Exercise: comparing Fermi velocity and volume per atom across crystals that contain gallium

The following table collects the Fermi velocity and volume per atom for 11 crystals that contain gallium. Every entry comes from a calculation with rev-vdW-DF2 in CP2K 2026.2.

```
crystal     structure  mean Fermi velocity (×10⁵ m/s)  volume per atom (Å³)
Ca2GaSn          Amm2                           4.340                  28.8
Li2GaRh         F-43m                           7.660                  13.4
CaGa2            R-3m                           6.892                  24.6
Li2GaPd         F-43m                           8.495                  14.1
TiNbGa2          Pmmm                           4.632                  16.0
Li2GaIr         F-43m                           8.133                  13.4
Ga2PN            R-3m                           8.443                  13.5
ScGaPd2       Heusler                           6.300                  16.1
LuGa3      Cu3Au type                           8.093                  18.3
Ga2Pt    antifluorite                           9.431                  18.0
Ga2Au    antifluorite                          11.095                  19.6
```

Among the crystals, 3 contain lithium. Their volume per atom averages 13.6 Å³, and that of the other crystals averages 19.4 Å³. The volume per atom and the Fermi velocity do not seem to follow each other here in any clear way.